# Mean nearest-neighbour distance, formation energy and density of crystals of space group Pm

For 14 crystals of space group Pm, the mean nearest-neighbour distance, formation energy and density were calculated with PBEsol using VASP 6.6.1, and the results are collected in the table below. Unlike the other columns, the mean atomic mass is taken from the formula rather than from the calculations.

```
crystal        mean nearest-neighbour distance (Å)  mean atomic mass (u)  formation energy (eV/atom)  density (g/cm³)
Y3Sc3FeSbP                                   2.771                 67.80                     −0.6764            5.157
Al4GaIn5Sb10                                 2.704                 98.47                     −0.0735            5.142
ZrHf2Ti3Al2Ni                                2.659                 78.27                     −0.2841            7.408
Si3Ge3Sb8                                    2.652                 91.16                      0.3358            4.742
Nb3IrSi4                                     2.487                 72.91                     −0.5186            8.199
PdPt7Si7Ge                                   2.427                108.83                     −0.7035           12.038
Ti5Ni3Si8                                    2.385                 40.01                     −0.6372            4.957
HfTi2Ni2Si3                                  2.371                 59.48                     −0.5197            6.984
TaCo4Ni3Si4                                  2.316                 58.76                     −0.4914            8.679
Co2NiPtSi4                                   2.284                 60.50                     −0.6524            8.112
MgCd3Sn2O8                                   2.118                 51.92                     −1.6317            7.032
K2TaNbO6                                     2.106                 44.80                     −2.7028            5.837
Zn5Cd3O8                                     2.000                 49.51                     −1.2676            6.148
ScAl3B4N8                                    1.645                 17.57                     −1.0900            3.358
```

Taken as a whole, the table suggests that a larger mean nearest-neighbour distance usually accompanies a higher mean atomic mass. One departure from the trend involves PdPt7Si7Ge and Y3Sc3FeSbP. The mean atomic mass is 108.83 u for PdPt7Si7Ge and 67.80 u for Y3Sc3FeSbP, whereas the mean nearest-neighbour distance is 2.427 Å and 2.771 Å respectively, so the mean nearest-neighbour distance of PdPt7Si7Ge is smaller despite its higher mean atomic mass. The comparison of Co2NiPtSi4 with Ti5Ni3Si8 gives a further counter-example. The mean atomic mass of Co2NiPtSi4 is higher (60.50 u versus 40.01 u), yet its mean nearest-neighbour distance is smaller, at 2.284 Å as opposed to 2.385 Å. The mean nearest-neighbour distance ranges from 1.645 Å for ScAl3B4N8 up to 2.771 Å for Y3Sc3FeSbP.